# Calculated elastic constant C13 and Poisson's ratio for crystals that contain bismuth

This page collects calculated elastic constant C13 and Poisson's ratio for 15 crystals that contain bismuth. The calculations used PBEsol in VASP.

<table>
<tr><th>crystal</th><th>C13 (GPa)</th><th>Poisson's ratio</th></tr>
<tr><td>La2Bi (I4/mmm)</td><td>34.7</td><td>0.26</td></tr>
<tr><td>Bi2O3 (P-3m1)</td><td>98.2</td><td>0.37</td></tr>
<tr><td>Li2NbBiO6 (R3)</td><td>19.2</td><td>0.32</td></tr>
<tr><td>LiBiH6 (R-3)</td><td>14.3</td><td>0.24</td></tr>
<tr><td>Au2SnBi (P-6m2)</td><td>67.9</td><td>0.39</td></tr>
<tr><td>Bi4Se3 (R-3m)</td><td>31.0</td><td>0.29</td></tr>
<tr><td>In2BiP (P-4m2)</td><td>37.7</td><td>0.33</td></tr>
<tr><td>LiBiO3 (R3c)</td><td>62.5</td><td>0.22</td></tr>
<tr><td>KBiF6 (P4_2/mcm)</td><td>13.9</td><td>0.42</td></tr>
<tr><td>LiBiO3 (R-3c)</td><td>79.1</td><td>0.27</td></tr>
<tr><td>In2BiAs (I-42d)</td><td>36.1</td><td>0.31</td></tr>
<tr><td>In4BiP3 (I-42m)</td><td>44.7</td><td>0.30</td></tr>
<tr><td>ScAl2BiO6 (R3)</td><td>81.2</td><td>0.26</td></tr>
<tr><td>AgBiSe2 (R-3m)</td><td>56.6</td><td>0.35</td></tr>
<tr><td>ScInBi2O6 (R-3)</td><td>44.0</td><td>0.26</td></tr>
</table>

In these crystals, Poisson's ratio and elastic constant C13 do not appear to be related in any clear way. The highest Poisson's ratio in the table belongs to KBiF6, at 0.42. The lowest belongs to LiBiO3 (R3c), at 0.22.